## Density of states near the Fermi level and defect formation energy of point defects in crystals that contain carbon

Each row of the table is one of 20 point defects in crystals that contain carbon, and the columns give its density of states near the Fermi level and defect formation energy. The numbers were calculated in GPAW with PBE.

\begin{tabular}{lrrrr}
\hline
crystal & crystal structure & defect & DOS within 0.4 eV of the Fermi level (states/eV per atom) & defect formation energy (eV) \\
\hline
Si3GeC2 & Pmm2 & C vacancy (site 2 of 3), cell of 23 atoms & 0.175 & 2.212 \\
Ge3C & P3m1 & H interstitial, cell of 37 atoms & 0.205 & -0.129 \\
Si2Ge2SnC & Imm2 & Ge-on-Sn antisite, cell of 30 atoms & 0.217 & -0.089 \\
Si4GeSn2C5 & Pm & Si vacancy (site 4 of 4), cell of 23 atoms & 0.223 & 5.955 \\
Hf3TiC3N & R3m & C vacancy (site 2 of 3), cell of 31 atoms & 0.227 & 1.405 \\
Ti3CN2 & P-3m1 & Ti vacancy (next to 3 C and 3 N), cell of 23 atoms & 0.252 & 5.265 \\
Zr2Hf3C2N3 & Cm & C vacancy (next to 5 Hf and 1 Zr), cell of 29 atoms & 0.259 & 1.934 \\
Zr3Hf3CN5 & Cm & C-on-N antisite (site 5 of 5), cell of 36 atoms & 0.264 & 1.848 \\
HfTaC2 & R-3m & Ta-on-Hf antisite, cell of 28 atoms & 0.278 & 0.803 \\
ZrNbC2 & R-3m & N interstitial, cell of 29 atoms & 0.279 & 2.927 \\
HfTa4C5 & Immm & C interstitial, cell of 31 atoms & 0.281 & 4.837 \\
MoSi2C3 & P3m1 & Mo vacancy (site 1 of 2), cell of 47 atoms & 0.298 & 3.413 \\
Hf2TiCN2 & P3m1 & C vacancy, cell of 23 atoms & 0.318 & 1.548 \\
TaC & zinc blende & Ta vacancy, cell of 31 atoms & 0.322 & 4.097 \\
TiMoC2 & R-3m & C vacancy, cell of 27 atoms & 0.381 & -0.358 \\
Nb2AlC & P6\_3/mmc & Nb vacancy, cell of 31 atoms & 0.403 & 4.017 \\
HfTa2NbC3 & R3m & Nb-on-Ta antisite (6-fold site), cell of 28 atoms & 0.418 & 0.060 \\
TiVCN & R3m & H interstitial, cell of 29 atoms & 0.435 & 1.595 \\
NbAlMoC & P-6m2 & C interstitial, cell of 33 atoms & 0.473 & 0.802 \\
TaVC & P3m1 & V interstitial, cell of 28 atoms & 0.480 & 4.233 \\
\hline
\end{tabular}

Of the crystals listed, the Si vacancy in Si4GeSn2C5 has the highest defect formation energy (5.955 eV) and the C vacancy in TiMoC2 the lowest (-0.358 eV). We see no clear connection between the density of states near the Fermi level and the defect formation energy of these crystals.

The defects are neutral. Their energies are given for atoms exchanged with the pure elements.